For 11 crystals of space group R3m, the table gives the elastic constants C11 as obtained from PET-OMAD-S calculations carried out with UPET. Unlike the other columns, the mean atomic mass needs no calculation. It is fixed by the formula alone.

| crystal | mean atomic mass (u) | C11 (GPa) |
|---|---|---|
| Sc3AlInN5 | 35 | 385.76 |
| Si3Sn2C5 | 38 | 340.16 |
| Si3Sn2C3 | 45 | 239.45 |
| Si5Ge4C | 44 | 148.02 |
| Ga3In2P5 | 59 | 125.34 |
| Be3CdSe3S | 51 | 122.11 |
| Zn4TeSeS2 | 67 | 107.36 |
| SiGe2Pb | 95 | 80.31 |
| Zn2Hg3Te3Se2 | 127 | 67.51 |
| CsLaAsCl | 96 | 54.03 |
| CsGeCl3 | 62 | 21.43 |

The highest elastic constant C11 in the table belongs to Sc3AlInN5 (385.76 GPa), the lowest to CsGeCl3 (21.43 GPa). There is a general tendency in the table for the elastic constant C11 to be lower when the mean atomic mass is higher. SiGe2Pb and CsGeCl3 go against this trend. SiGe2Pb has the higher mean atomic mass of the two (95 u against 62 u), yet its elastic constant C11, 80.31 GPa, is higher than that of CsGeCl3, 21.43 GPa.